# Table of electron affinity and ionisation energy for sheets that contain hafnium

We calculated the electron affinity and ionisation energy of 8 sheets that contain hafnium with PBEsol, using GPAW 26.7.0, and collected the results in this table. Before these calculations, all structures had been relaxed with PBE.

| crystal | electron affinity (eV) | ionisation energy (eV) |
|---|---|---|
| ZrHf3Te4Se4 | 4.8 | 4.9 |
| Hf2TeSeS2 | 4.9 | 4.9 |
| Hf4TeSe4S3 | 5.1 | 5.2 |
| Hf3TiSe8 | 5.3 | 5.5 |
| ZrHf3Se8 | 5.1 | 5.6 |
| HfSeS | 5.2 | 5.8 |
| Hf2SeS3 | 5.3 | 6.1 |
| ZrHfTiS6 | 5.5 | 6.2 |

Crystals with a higher ionisation energy tend to have a larger electron affinity as well. Not every pair fits. The ionisation energy of HfSeS is higher than that of Hf3TiSe8 (5.8 eV against 5.5 eV), and still the electron affinity of HfSeS is smaller (5.2 eV against 5.3 eV).